## Crystals that contain indium: calculated minimum direct gap, mean nearest-neighbour distance and effective electron mass

The table lists the minimum direct gap, mean nearest-neighbour distance and effective electron mass of 6 crystals that contain indium. All values were calculated with PBE in SIESTA 5.4.2.

| crystal | minimum direct gap (eV) | mean nearest-neighbour distance (Å) | electron mass (mₑ) |
|---|---|---|---|
| Al3Ga2In2As7 (I-4m2) | 0.504 | 2.5321 | 0.04 |
| ScIn3N4 (Cm) | 0.689 | 2.1550 | 0.12 |
| YIn2N3 (P-3m1) | 0.689 | 2.3977 | 0.10 |
| CsInO2 (P6_3/mmc) | 1.820 | 2.4793 | 0.28 |
| YAlInN3 (P2_1) | 2.183 | 2.0203 | 0.39 |
| ScAlIn2O6 (R3) | 2.256 | 2.0102 | 0.31 |

- The mean nearest-neighbour distance of Al3Ga2In2As7 is 2.5321 Å, the largest in the table. The mean nearest-neighbour distance of ScAlIn2O6 is 2.0102 Å, the smallest.
- In most cases, a larger minimum direct gap goes with a smaller mean nearest-neighbour distance.
- Compare CsInO2 with ScIn3N4. The minimum direct gap is larger for CsInO2 (1.820 eV) than for ScIn3N4 (0.689 eV). Still, the mean nearest-neighbour distance of CsInO2 is larger, at 2.4793 Å against 2.1550 Å.